**Data on crystals of two elements: volume per atom and density**

The table below gives the volume per atom and density of 8 crystals of two elements, calculated with CHGNet 0.3.0 in the chgnet package. Mean atomic masses are taken from the formulae and do not come from the calculations.

| crystal | mean atomic mass (u) | volume per atom (Å³) | density (g/cm³) |
|---|---|---|---|
| Na3N (P6_3/mmc) | 20.74 | 16.9 | 2.0 |
| Si5Ge (P-3m1) | 35.51 | 20.9 | 2.8 |
| CeO2 (fluorite) | 57.37 | 13.6 | 7.0 |
| NbGe2 (P6_222) | 79.39 | 16.5 | 8.0 |
| HfSi (Pnma) | 103.29 | 17.2 | 10.0 |
| Co2Ir (I4/mmm) | 103.36 | 12.0 | 14.3 |
| HfIn (CsCl type) | 146.66 | 21.6 | 11.3 |
| LaPt5 (P6/mmm) | 185.72 | 19.2 | 16.1 |

Of the crystals listed, LaPt5 has the highest density (16.1 g/cm³) and Na3N the lowest density (2.0 g/cm³). The densities and mean atomic masses broadly rise together: crystals with a higher density mostly show a higher mean atomic mass.

Co2Ir is an exception: its density is higher than that of HfIn (14.3 g/cm³ against 11.3 g/cm³), yet its mean atomic mass is lower (103.36 u against 146.66 u). HfIn is less dense than Co2Ir even though its atoms weigh more on average. Each atom occupies more space (21.6 Å³ compared with 12.0 Å³), and as density is the mean atomic mass over the volume per atom, this is what decides it.